## A table of band gaps for crystals that contain mercury

Calculations with LDA (VWN) in FLEUR provide the band gaps of the 8 crystals that contain mercury gathered in the table below. It should be said that the structures were not relaxed in these calculations but had been relaxed beforehand with rev-vdW-DF2. The mean atomic mass in the table is not a result of the calculations but follows directly from the chemical formula. As is usual for LDA (VWN), the band gaps obtained here are likely to be smaller than measured ones.

```
crystal           band gap (eV)  mean atomic mass (u)
Hg3SnTeSe3 (Pm)             0.0                 135.6
HgS (Cmcm)                  0.0                 116.3
HgSnS2 (R3m)                0.6                  95.9
HgI2 (P4_2/nmc)             0.9                 151.5
HgO (P3_221)                1.1                 108.3
HgBr2 (P4_2/nmc)            1.1                 120.1
HgS (P3_221)                1.1                 116.3
HgCl (I4/mmm)               2.2                 118.0
```

As far as this set of crystals is concerned, the band gap gives no clear indication of the mean atomic mass.